Table of minimum direct gaps for crystals that contain gallium

The following table gives calculated minimum direct gaps for 13 crystals that contain gallium. The calculations used PBE as implemented in CP2K. A relaxation with LDA preceded these calculations and supplied the crystal structures. Unlike the other columns, the mean atomic mass derives from the formula rather than from the calculations.

```
crystal,structure,minimum direct gap (eV),mean atomic mass (u)
Ga3AlN4,Cm,2.7,36.5
ScGaN2,C2/m,1.4,35.7
AlGa2As3,P3m1,0.9,65.2
GaAlP2,P3m1,1.7,39.7
Al3GaO6,R3,5.2,24.7
Al2GaInO6,P-3m1,3.0,33.5
GaInTe3,Cm,0.5,113.5
Ga3AsP2,P3m1,1.4,57.7
Al5GaN6,P31m,4.0,24.1
Sc3GaO6,R3,4.5,30.1
Lu2ScGaO6,P-6m2,3.0,56.1
GaInS3,Cm,1.3,56.1
GaInSe3,Cm,0.7,84.3
```

Among the crystals listed, Al3GaO6 has the largest minimum direct gap, at 5.2 eV, and GaInTe3 the smallest minimum direct gap, at 0.5 eV. In most pairs of crystals, the one whose mean atomic mass is higher has the smaller minimum direct gap. Take Lu2ScGaO6 and ScGaN2. The mean atomic mass of Lu2ScGaO6 is higher, 56.1 u against 35.7 u, but its minimum direct gap, 3.0 eV, is larger than that of ScGaN2, 1.4 eV.